### Mean nearest-neighbour distance and density in crystals that contain germanium

Using PBE as implemented in GPAW, the mean nearest-neighbour distance and density were computed for 18 crystals that contain germanium. The table summarizes these values. While the other quantities were calculated, the mean atomic mass is obtained simply from the formula.

```
crystal,structure,mean nearest-neighbour distance (Å),density (g/cm³),mean atomic mass (u)
Sc2GeTe2Se2,Pmm2,2.7564,5.1,82
CoAgGe2,Pmn2_1,2.4496,7.7,78
Ir4SiGe,P-6m2,2.5337,16.8,145
Ge5Sn,Imm2,2.5243,5.2,80
Ta2GeSe,Imm2,2.6256,12.0,128
GeC,wurtzite,1.9952,5.7,42
SiGeSn2,Pm,2.5502,4.9,85
SiGe,Iba2,2.4014,4.2,50
PtGe2,P6/mmm,2.7200,10.8,113
CoNi3Ge4,R3,2.4352,8.4,66
ScCo6Ge6,P6/mmm,2.4562,8.1,64
SiGe,NiAs type,2.6444,4.5,50
GeSnTeSe,P4/mmm,3.0058,6.0,99
Si3Ge,Cc,2.3711,3.4,39
YTlGe,Cmcm,3.0185,8.3,122
Si5GeSn2,Cmm2,2.4649,3.8,56
Ge2SnN4,R3m,2.0033,6.7,46
Hf4Si3Ge,P2/m,2.7178,10.0,109
```

- As a rule, though not without exceptions, the crystals whose mean atomic mass is higher are also those whose density is higher.
- The comparison of SiGeSn2 with ScCo6Ge6 runs against this pattern. Although SiGeSn2 has a higher mean atomic mass (85 u versus 64 u), its density of 4.9 g/cm³ is lower than that of ScCo6Ge6 (8.1 g/cm³).
- Despite its heavier atoms, SiGeSn2 has the lower density. Each atom of SiGeSn2 takes up 28.8 Å³, while each atom of ScCo6Ge6 takes up 13.2 Å³, and this difference accounts for the result.
- The highest density in the table belongs to Ir4SiGe (16.8 g/cm³), while Si3Ge has the lowest (3.4 g/cm³).